## Films that contain germanium and their ionisation energy, band gap and electron affinity

Let's start with the table. It has 6 films that contain germanium, and the ionisation energy, band gap and electron affinity for each come from calculations with HSE06@PBE in GPAW 26.7.0. We took the structures as relaxed with PBE and then ran the calculations on them.

| crystal | crystal structure | film | ionisation energy (eV) | band gap (eV) | electron affinity (eV) |
|---|---|---|---|---|---|
| Si3Ge(001) | P2/m | 20.3 Å, H-capped | 4.7 | 1.21 | 3.50 |
| Ge2SnTe2S(010) | Cm | 8.4 Å | 5.0 | 1.22 | 3.81 |
| Ge4SnTe4S(010) | Cm | 6.3 Å | 5.1 | 1.03 | 4.10 |
| Si5Ge(100) | I-4m2 | 3.9 Å, H-capped | 5.5 | 2.87 | 2.63 |
| ZnGeP2(110) | I-42d | 3.9 Å | 6.2 | 2.04 | 4.16 |
| GeO2(0001) | P3_121 | 13.4 Å | 9.8 | 5.06 | 4.71 |

Among these crystals, GeO2(0001) has the largest electron affinity, 4.71 eV, while Si5Ge(100) has the smallest, 2.63 eV. A crystal with a larger electron affinity here usually also has a higher ionisation energy, though it isn't a strict rule. Against the trend, Ge2SnTe2S(010) has a larger electron affinity than Si5Ge(100), 3.81 eV against 2.63 eV, and an ionisation energy that is lower, 5.0 eV against 5.5 eV.